Listed here are 18 crystals that contain boron together with their minimum direct gap, volume per atom and density, which were obtained from HSE06 calculations in the unnamed plane-wave code. The column of mean atomic masses is derived from the formulas rather than computed.

```
crystal            minimum direct gap (eV)  volume per atom (Å³)  mean atomic mass (u)  density (g/cm³)
CuBC4N4 (P-43m)                       4.95                16.070                  17.8             1.84
BN (wurtzite)                        10.01                 5.830                  12.4             3.53
LiAgB2S4 (I-4)                        3.46                15.444                  33.1             3.56
AlCu2BS4 (I-4)                        3.02                16.362                  36.6             3.72
SrB2C2 (I4/mcm)                       1.40                11.800                  26.7             3.75
AgBF4 (Cmcm)                          5.45                14.351                  32.4             3.75
Ga3BP3N (Cm)                          0.29                15.789                  40.9             4.30
Al2B4Sb2As3P (Cm)                     1.28                17.741                  49.7             4.65
GaAg2BS4 (I-4)                        2.93                18.885                  53.1             4.67
InAg2BS4 (I-4)                        2.41                20.304                  58.7             4.80
B2AsN (P-4m2)                         0.65                 9.413                  27.6             4.88
AlCu2BSe4 (I-4)                       2.65                19.408                  60.1             5.14
GaCu2BSe4 (I-4)                       2.12                19.515                  65.4             5.57
LiAgB2Te4 (I-4)                       2.07                23.609                  80.9             5.69
AgBSe2 (I-42d)                        2.65                19.074                  69.2             6.02
TlCu2BSe4 (I-4)                       1.02                21.218                  82.3             6.44
InAu2BS4 (I-4)                        1.31                19.832                  81.0             6.78
In3BN4 (P-43m)                        1.40                12.368                  51.4             6.90
```

Crystals with a higher mean atomic mass tend to have a larger volume per atom as well. One deviation concerns In3BN4 and CuBC4N4, where the mean atomic mass is higher for In3BN4 (51.4 u, compared with 17.8 u for CuBC4N4) but the volume per atom of In3BN4 (12.368 Å³) is smaller than that of CuBC4N4 (16.070 Å³). A further counterexample is given by AgBSe2 relative to InAg2BS4. Here the higher mean atomic mass belongs to AgBSe2 (69.2 u vs. 58.7 u), and yet AgBSe2 has a smaller volume per atom, 19.074 Å³ as opposed to 20.304 Å³. Of all entries, BN has the smallest volume per atom at 5.830 Å³, whereas LiAgB2Te4 reaches 23.609 Å³, the largest volume per atom listed. On average, crystals that contain nitrogen (5 of them) show a volume per atom of 11.894 Å³, and the others one of 18.273 Å³.